Films that contain tin compared by surface energy and mean nearest-neighbour distance

This table holds surface energy and mean nearest-neighbour distance for 7 films that contain tin. The values come from PET-MAD-S 1.6 calculations run in UPET.

| crystal | crystal structure | film | surface energy (J/m²) | mean nearest-neighbour distance (Å) |
|---|---|---|---|---|
| SnF2(001) | P4_12_12 | 12.4 Å | 0.125 | 2.0737 |
| Si2Ge3Sn2C(010) | Cm | 3.9 Å | 0.571 | 2.2129 |
| Cu2SnS3(010) | Cc | 5.7 Å | 0.499 | 2.2788 |
| MgCuSn(110) | half-Heusler | 8.8 Å | 1.061 | 2.6294 |
| AuPdSn2(11-20) | P-3m1 | 8.5 Å | 0.898 | 2.7107 |
| Sn2Sb2Te5(010) | Cm | 12.4 Å | 0.132 | 2.8944 |
| Li2Sn5(100) | P4/mbm | 10.2 Å | 0.479 | 2.9636 |

We see no clear relation between the mean nearest-neighbour distance and the surface energy here. The surface energy ranges from 0.125 J/m² for SnF2(001) up to 1.061 J/m² for MgCuSn(110).